### Films with (100) faces that contain arsenic: work function and surface energy

Below, work function and surface energy for 18 films with (100) faces that contain arsenic. All of it was calculated in VASP at the r2SCAN level.

| crystal | crystal structure | film | work function (eV) | surface energy (J/m²) |
|---|---|---|---|---|
| Ga2AgAsSe2(100) | I-4m2 | 8.0 Å | 4.549 | 0.48 |
| In2AgAsSe2(100) | I-4m2 | 6.4 Å | 4.695 | 0.51 |
| Sr2As(100) | I4/mmm | 7.1 Å | 2.557 | 0.53 |
| In3As2N(100) | I-4m2 | 8.1 Å | 4.811 | 0.57 |
| NiAsO4(100) | I4_1md | 9.3 Å | 7.573 | 0.74 |
| CaPd2As2(100) | I4/mmm | 4.3 Å | 4.183 | 0.80 |
| SrCu2As2(100) | I4/mmm | 8.3 Å | 3.484 | 0.84 |
| Cu2As(100) | P4/nmm | 7.5 Å | 4.939 | 0.94 |
| GaNiPdAs(100) | Pmn2_1 | 3.5 Å | 4.560 | 1.05 |
| B3Sb2As(100) | Imm2 | 5.4 Å | 5.388 | 1.33 |
| ScPd7As2(100) | I4/mmm | 4.0 Å | 4.447 | 1.35 |
| ZrPd7As2(100) | I4/mmm | 4.0 Å | 4.603 | 1.36 |
| NiAs2(100) | Pnnm | 4.7 Å | 4.927 | 1.45 |
| NbAs2(100) | C2/m | 12.2 Å | 4.880 | 1.55 |
| TaAs2(100) | C2/m | 12.2 Å | 4.933 | 1.62 |
| NbAsP(100) | C2/m | 4.0 Å | 4.330 | 1.92 |
| TaSiAs(100) | P4/nmm | 10.4 Å | 4.503 | 2.01 |
| TaAs(100) | I4_1md | 6.9 Å | 4.868 | 2.33 |

The work function spans from Sr2As(100), at 2.557 eV, to NiAsO4(100), at 7.573 eV. Knowing the work function here tells you little about the surface energy. Compare Ga2AgAsSe2(100) and TaSiAs(100): the work function is almost equal (4.549 eV against 4.503 eV), the surface energy is not (0.48 J/m² against 2.01 J/m²). The mean work function is 5.687 eV for the 3 crystals that contain nickel and 4.478 eV for all the others.